### Results for point defects in crystals that contain selenium: maximum shift of a host atom, outward shift of the neighbours and gap between filled and empty levels

For 16 point defects in crystals that contain selenium, the table gives the maximum shift of a host atom, outward shift of the neighbours and gap between filled and empty levels as we calculate them with r2SCAN+rVV10, using the unnamed plane-wave code.

| crystal | crystal structure | defect | max. shift of a host atom (Å) | mean outward shift of neighbours (Å) | gap between filled and empty levels (eV) |
|---|---|---|---|---|---|
| GeSe | Pnma | Se vacancy, cell of 31 atoms | 0.504 | -0.451 | 0.750 |
| Pb4TeSe3 | Pm-3m | Te vacancy, cell of 31 atoms | 0.166 | -0.166 | 0.000 |
| GeBi3SbSe7 | P3m1 | Ge-on-Se antisite (site 7 of 7), cell of 36 atoms | 0.151 | -0.120 | 0.046 |
| ZnCdSeS | Pmm2 | S vacancy, +0.75% biaxial strain in the (100) plane, cell of 31 atoms | 0.701 | -0.118 | 1.934 |
| GeSb2Te2Se2 | R3m | Te vacancy (3-fold site), cell of 27 atoms | 0.183 | -0.096 | 0.186 |
| GeSnTeSe | Pm | Ge-on-Sn antisite (next to 2 Se and 1 Te), cell of 32 atoms | 0.114 | -0.093 | 0.630 |
| Pb7TeSeS5 | R3m | S vacancy (site 3 of 5), cell of 41 atoms | 0.134 | -0.093 | 0.480 |
| ZnHgSeS | P3m1 | S-on-Se antisite (next to 4 Zn), cell of 32 atoms | 0.082 | -0.080 | 0.230 |
| GaCuHg2Se4 | I-42m | Cu-on-Ga antisite, cell of 32 atoms | 0.089 | -0.046 | 0.000 |
| Mo2Te3Se | P3m1 | Te vacancy (site 3 of 3), cell of 23 atoms | 0.058 | -0.040 | 0.000 |
| PtSn3Se8 | P-3m1 | Se vacancy (site 3 of 4), cell of 35 atoms | 0.116 | 0.007 | 0.000 |
| PtSn2Se3S3 | Cm | Se-on-S antisite (site 2 of 3), cell of 36 atoms | 0.025 | 0.023 | 1.213 |
| BiSb3Te5Se | R3m | Te-on-Sb antisite (site 1 of 3), cell of 30 atoms | 0.227 | 0.030 | 0.000 |
| LiAsSe2 | C2/m | Se-on-As antisite, cell of 32 atoms | 0.166 | 0.059 | 0.000 |
| WMoTe2Se2 | P3m1 | Se-on-W antisite (next to 6 Se), cell of 48 atoms | 0.167 | 0.109 | 0.140 |
| Ga2In2TeSe3 | Cm | In-on-Ga antisite (next to 1 Ga and 3 Se), +1% biaxial strain in the (100) plane, cell of 32 atoms | 0.172 | 0.161 | 0.618 |

Sorting by outward shift of the neighbours leaves the gap between filled and empty levels without a clear pattern. The mean outward shift of the neighbours comes to -0.190 Å for the 4 crystals that contain germanium and to -0.013 Å for the others. A close match in outward shift of the neighbours (-0.120 Å for the Ge-on-Se antisite in GeBi3SbSe7, -0.118 Å for the S vacancy in ZnCdSeS) does not carry over to the gap between filled and empty levels, which is 0.046 eV for the Ge-on-Se antisite in GeBi3SbSe7 and 1.934 eV for the S vacancy in ZnCdSeS.